# Crystals with the wurtzite structure: lattice parameter c and density

Below are the lattice parameter c and density of 10 crystals with the wurtzite structure. The values are results of rev-vdW-DF2 calculations carried out with VASP 6.6.1.

```
crystal   c (Å)  density (g/cm³)
HgF      8.2212             10.3
HgS      6.8863              7.3
HgBr     9.4920              7.2
SnC      5.8628              6.7
CdO      5.7575              6.4
CdSe     7.1167              5.5
SnSe     6.1538              4.8
GeSe     5.8361              4.4
GeS      5.5624              3.4
AlN      5.0038              3.2
```

The highest density in the table is that of HgF, 10.3 g/cm³, and the lowest is that of AlN, 3.2 g/cm³. Crystals with a larger lattice parameter c mostly also have a higher density. The trend is broken by CdSe and SnC. With 7.1167 Å, CdSe has a larger lattice parameter c than SnC with 5.8628 Å, but the density of CdSe (5.5 g/cm³) is lower than that of SnC (6.7 g/cm³).